## Table of substitution energy and change in volume per atom for point defects in crystals that contain molybdenum

Below are the substitution energy and change in volume per atom of 8 point defects in crystals that contain molybdenum. They were calculated with PBEsol. The program was the unnamed code.

| crystal | crystal structure | defect | substitution energy (eV) | change in volume (%) |
|---|---|---|---|---|
| WMoSi2Ge2 | Amm2 | Zr-doped, cell of 36 atoms | -0.344 | 1.6 |
| VMoN2 | P-6m2 | Ta-doped, cell of 36 atoms | 0.425 | 1.5 |
| MoP | WC type | Ta-doped, cell of 36 atoms | -0.301 | 0.5 |
| Mo | bcc | Rh-doped, cell of 32 atoms | 0.466 | -0.3 |
| MoN | P6_3mc | Cr-doped, cell of 32 atoms | 0.081 | -1.1 |
| Mo3B2 | P4/mbm | Cr-doped, cell of 30 atoms | -0.206 | -1.2 |
| MoB2 | R-3m | Mn-doped, cell of 24 atoms | 0.766 | -1.9 |
| BaMoO4 | I4_1/a | Na-doped, cell of 24 atoms | 5.819 | -2.7 |

As a rule, a higher substitution energy goes with a smaller change in volume per atom in this table. Compare Ta-doped VMoN2 with Cr-doped Mo3B2. The substitution energy is higher for Ta-doped VMoN2 (0.425 eV against -0.206 eV). The change in volume per atom is larger for Ta-doped VMoN2 (1.5 % against -1.2 %). This runs against the tendency. Zr-doped WMoSi2Ge2 has the largest change in volume per atom in the table, at 1.6 %. Na-doped BaMoO4 has the smallest, at -2.7 %.